Here we give the Debye temperature, mean nearest-neighbour distance and density of 7 crystals that contain silicon. The values come from rVV10 calculations in the unnamed code.

```
crystal,structure,elastic Debye temperature (K),mean nearest-neighbour distance (Å),density (g/cm³)
CaAlSiH,P3m1,519.5,2.09,2.3
Co3IrSi4,R3,481.4,2.35,8.5
SrAlSiH,P3m1,441.0,2.12,3.1
BaAlSiH,P3m1,376.6,2.15,3.8
ZnAl2SiAs4,I-42m,366.5,2.44,4.0
ZnAlGaSiAs4,I-4,349.7,2.44,4.4
ZnGa2SiAs4,I-42m,334.6,2.44,4.7
```

The Debye temperature ranges from 334.6 K for ZnGa2SiAs4 to 519.5 K for CaAlSiH. As a rule, the mean nearest-neighbour distance is smaller where the Debye temperature is higher. The rule does not always hold. SrAlSiH and Co3IrSi4 are a counterexample. With 481.4 K against 441.0 K, Co3IrSi4 has the higher Debye temperature. But its mean nearest-neighbour distance is larger: 2.35 Å, against 2.12 Å for SrAlSiH.